Lattice parameter c, volume per atom and density of crystals of space group P2/m that contain antimony

The table below lists lattice parameter c, volume per atom and density for 6 crystals of space group P2/m that contain antimony. All values were calculated with SevenNet-l3i5 in SevenNet.

```json
[
  {"crystal": "AlCuSb4O12", "c (Å)": 5.199, "volume per atom (Å³)": 11.759, "density (g/cm³)": 6.037},
  {"crystal": "AlAgSb4O12", "c (Å)": 5.264, "volume per atom (Å³)": 12.353, "density (g/cm³)": 6.078},
  {"crystal": "AlAuSb4O12", "c (Å)": 5.258, "volume per atom (Å³)": 12.520, "density (g/cm³)": 6.653},
  {"crystal": "Mn3FeSb4", "c (Å)": 7.000, "volume per atom (Å³)": 19.348, "density (g/cm³)": 7.592},
  {"crystal": "MnCoSb4", "c (Å)": 6.549, "volume per atom (Å³)": 21.683, "density (g/cm³)": 7.670},
  {"crystal": "CoOsSb4", "c (Å)": 6.624, "volume per atom (Å³)": 21.120, "density (g/cm³)": 9.647}
]
```

Crystals with a larger volume per atom mostly have a higher density as well. It is a tendency, not a strict rule. Against this, MnCoSb4 has a larger volume per atom than CoOsSb4 (21.683 Å³ against 21.120 Å³). Its density, 7.670 g/cm³, is lower than that of CoOsSb4, 9.647 g/cm³. The density of a crystal is its mean atomic mass divided by its volume per atom. With u and Å³ as units, the ratio times 1.6605 is in g/cm³. Only one element changes along AlCuSb4O12 11.759 Å³, AlAgSb4O12 12.353 Å³, AlAuSb4O12 12.520 Å³, going down a group. The volume per atom rises at each step.